# Table of calculated maximum atomic spin moment and degree of spin polarisation near the Fermi level for crystals that contain palladium

Calculations with r2SCAN in the unnamed code were carried out for 10 crystals that contain palladium. The table gives the resulting maximum atomic spin moment and degree of spin polarisation near the Fermi level. Prior to these calculations, all structures were relaxed with PBEsol.

```json
[
  {"crystal": "MnFePdSi", "structure": "F-43m", "max. spin moment of an atom (μB)": 3.4, "degree of spin polarisation (%)": 88},
  {"crystal": "SmCdPd", "structure": "P-62m", "max. spin moment of an atom (μB)": 5.7, "degree of spin polarisation (%)": 79},
  {"crystal": "Ni7Pd", "structure": "C2/m", "max. spin moment of an atom (μB)": 0.8, "degree of spin polarisation (%)": 77},
  {"crystal": "Ni5Pd", "structure": "C2/m", "max. spin moment of an atom (μB)": 0.8, "degree of spin polarisation (%)": 77},
  {"crystal": "Ni3Pd", "structure": "Cmmm", "max. spin moment of an atom (μB)": 0.9, "degree of spin polarisation (%)": 68},
  {"crystal": "Co4Pd3", "structure": "C2/m", "max. spin moment of an atom (μB)": 2.1, "degree of spin polarisation (%)": 66},
  {"crystal": "Fe4CoPd5", "structure": "P4/mmm", "max. spin moment of an atom (μB)": 3.2, "degree of spin polarisation (%)": 60},
  {"crystal": "Fe3CoAuPd", "structure": "Amm2", "max. spin moment of an atom (μB)": 3.1, "degree of spin polarisation (%)": 56},
  {"crystal": "NiPd", "structure": "R-3m", "max. spin moment of an atom (μB)": 1.0, "degree of spin polarisation (%)": 50},
  {"crystal": "Co2Pd4Si3", "structure": "Amm2", "max. spin moment of an atom (μB)": 1.0, "degree of spin polarisation (%)": 41}
]
```

Sorting the crystals by maximum atomic spin moment does not bring out any consistent trend in the degree of spin polarisation near the Fermi level. The 4 crystals that contain cobalt have a mean degree of spin polarisation near the Fermi level of 56 %, compared with 73 % for the remaining ones. The degree of spin polarisation near the Fermi level ranges from 41 % for Co2Pd4Si3 to 88 % for MnFePdSi.